The following 7 crystals that contain caesium are listed with their band gaps, as calculated in GPAW with LDA. The calculations use structures relaxed earlier with PBE. The column of mean atomic mass follows directly from each formula.

```
crystal             band gap (eV)  mean atomic mass (u)
Cs2TlBiF6 (Fm-3m)           2.904                 79.32
CsMnI3 (P6_3/mmc)           1.545                113.71
Cs4NbTlBr12 (R-3m)          0.620                 99.32
Cs3Na2Cl5 (P4/mmm)          3.998                 62.20
Cs2TlNiF6 (Fm-3m)           0.000                 64.29
Cs2TlBiI6 (Fm-3m)           1.277                144.06
Cs4VBiCl12 (P-3m1)          0.000                 67.61
```

In this table, mean atomic mass does not follow band gap in any clear way.

These calculations do not show whether all of these crystals can be made. Some exist only on paper.